Listed below are the Young's modulus and transverse speed of sound of 16 crystals that contain boron. All values were calculated at the MACE-MPA-0 level, with MACE 0.3.16 used throughout.

| crystal | Young's modulus (GPa) | transverse speed of sound (km/s) |
|---|---|---|
| GaIn2B2Sb5 (Imm2) | 53.68 | 1.872 |
| Ga2BSbAs2 (I-4m2) | 68.07 | 2.180 |
| Y2Re4Si2BC (C2/m) | 169.62 | 2.467 |
| In5BN6 (R3) | 137.34 | 2.791 |
| Mo3B (Cmcm) | 247.69 | 3.110 |
| Al5B2As5P2 (R3m) | 91.94 | 3.143 |
| GaB2As2P (P3m1) | 128.55 | 3.249 |
| LaScB2O6 (R-3) | 125.32 | 3.359 |
| Na2Li2B2O5 (P1) | 68.38 | 3.401 |
| ZrTaB2 (P4/mmm) | 328.06 | 3.791 |
| Ga2B3P5 (Imm2) | 137.50 | 3.809 |
| MnFe3B4 (Pm) | 391.05 | 4.792 |
| VMn3Al2B4 (Cm) | 351.20 | 5.048 |
| AlGaB2O6 (R-3) | 279.82 | 5.173 |
| BaB6 (Pm-3m) | 294.84 | 5.287 |
| MgB2 (P6/mmm) | 274.68 | 6.487 |

Among the crystals listed, the transverse speed of sound is highest for MgB2, at 6.487 km/s, and lowest for GaIn2B2Sb5, at 1.872 km/s. A tendency is observed for the transverse speed of sound to be higher where the Young's modulus is higher. A departure from this tendency is seen for Y2Re4Si2BC and Na2Li2B2O5. Although the Young's modulus of Y2Re4Si2BC (169.62 GPa) is higher than that of Na2Li2B2O5 (68.38 GPa), its transverse speed of sound is lower, at 2.467 km/s against 3.401 km/s.